**Calculated distance to the site's neighbours and change in volume per atom of point defects in crystals that contain zinc**

We consider 12 point defects in crystals that contain zinc. For each of them, distance to the site's neighbours and change in volume per atom were calculated with PBE, using Quantum ESPRESSO.

```
crystal      crystal structure                      defect  mean distance to neighbours (Å)  change in volume (%)
Zn2Pb4Te5Se                 Pm                       20% P                            2.868                 -6.34
Zn3HgSeS3                 P3m1  Li-doped, cell of 32 atoms                            2.436                 -2.72
MnZnSe2                    R3m                    12.5% Cr                            2.511                 -1.88
Sr2Zn5Ag5                 P6mm                    6.67% Pd                            2.761                 -0.68
Zn5SeS4                    R3m                      20% Li                            2.540                 -0.13
ZnCu4                    P-6m2                    12.5% Fe                            2.589                 -0.05
ZnGeN2                    P3m1                    11.1% Al                            1.905                  0.15
Zn2CdO3                   P3m1  In-doped, cell of 24 atoms                            2.097                  0.18
Zn6Te2SeS3                P3m1  As-doped, cell of 36 atoms                            2.414                  0.29
MgZn3O4                     Pm                     12.5% N                            1.988                  0.40
ZnAlInO4                   R3m  Ge-doped, cell of 28 atoms                            1.920                  2.39
MgZnO2                    P3m1                      25% La                            2.375                  8.42
```

Look at the column for the change in volume per atom. Its largest entry, 8.42 %, is that of MgZnO2 with 25% La. Its smallest entry, -6.34 %, is that of Zn2Pb4Te5Se with 20% P. The distance to the site's neighbours and the change in volume per atom are roughly opposed here. A larger distance to the site's neighbours generally comes with a smaller change in volume per atom. An exception to the trend: MgZnO2 with 25% La has a larger distance to the site's neighbours than ZnGeN2 with 11.1% Al (2.375 Å against 1.905 Å), but a larger change in volume per atom (8.42 % against 0.15 %). Next, compare ZnCu4 with 12.5% Fe with Li-doped Zn3HgSeS3. This comparison also goes against the tendency. The distance to the site's neighbours is 2.589 Å for ZnCu4 with 12.5% Fe and 2.436 Å for Li-doped Zn3HgSeS3, so the distance to the site's neighbours of ZnCu4 with 12.5% Fe is larger. The change in volume per atom is -0.05 % for ZnCu4 with 12.5% Fe and -2.72 % for Li-doped Zn3HgSeS3. Thus the change in volume per atom of ZnCu4 with 12.5% Fe is larger than that of Li-doped Zn3HgSeS3.